For this numerical experiment the net spin moments per atom of 8 crystals of space group Pmm2 were calculated with PBE, using SIESTA, and the results are collected in the following table. The crystal structures were taken from an earlier relaxation with PBEsol. The mean atomic mass is included for comparison. It follows from the formula and is not an outcome of the calculations.

\begin{tabular}{lrr}
\hline
crystal & mean atomic mass (u) & net moment per atom (μB) \\
\hline
ZrTiNb2O8 & 37.7 & 0.04 \\
Al6Co2Ni2CuPt & 54.6 & 0.08 \\
Hf2NbVO8 & 52.4 & 0.16 \\
CoNi2Pd & 70.7 & 0.88 \\
Co2Ni3Pd2Pt & 87.7 & 0.89 \\
Fe3CoNi4Pd4 & 73.9 & 1.20 \\
Fe3CoNi5Pt3 & 92.1 & 1.23 \\
Fe2CoNi & 57.3 & 1.82 \\
\hline
\end{tabular}

The calculated net spin moment per atom reaches its largest value for Fe2CoNi, namely 1.82 μB, and its smallest for ZrTiNb2O8, namely 0.04 μB. The mean atomic mass and the net spin moment per atom broadly rise together: crystals whose mean atomic mass is higher usually also have a larger net spin moment per atom. One pair that departs from this trend is Co2Ni3Pd2Pt and Fe2CoNi. Although the mean atomic mass of Co2Ni3Pd2Pt is higher (87.7 u compared with 57.3 u), its net spin moment per atom of 0.89 μB is smaller than the 1.82 μB found for Fe2CoNi. The mean net spin moment per atom amounts to 1.42 μB among the 3 crystals that contain iron and to 0.41 μB among the remaining ones.